### Computed maximum atomic spin moment and maximum gap near the Fermi level for point defects in crystals that contain carbon

For 11 point defects in crystals that contain carbon, the maximum atomic spin moment and maximum gap near the Fermi level were calculated with PBE using GPAW, and the results are collected in the table below. Prior to these calculations, the crystal structures were relaxed with PBEsol.

```
crystal,crystal structure,defect,max. spin moment of an atom (μB),max. gap near the Fermi level (eV)
C,P6_3/mmc,"C interstitial, cell of 49 atoms",0.282,0.863
Si4PbC5,I-4,"Si vacancy, cell of 29 atoms",0.219,0.802
Si2CO6,C2,25% Sb,0.205,3.009
GeSiC2,P3m1,"H interstitial, cell of 37 atoms",0.144,1.823
LiC,Immm,"H interstitial, −1.2% biaxial strain in the (001) plane, cell of 33 atoms",0.135,2.193
SiCO4,C222_1,"B-doped, cell of 24 atoms",0.100,6.452
CO2,P4_12_12,25% B,0.091,6.577
TiSiC2,P6_3mc,"Sc-doped, cell of 32 atoms",0.081,1.097
HfSiC2,P3m1,"Sb-doped, cell of 32 atoms",0.081,0.844
ZnCO3,R-3c,"Zn vacancy, cell of 39 atoms",0.074,3.931
VGaC2,R3m,"V-on-Ga antisite, cell of 28 atoms",0.001,0.784
```

There is no evident relation in this table between the maximum gap near the Fermi level of a crystal and its maximum atomic spin moment.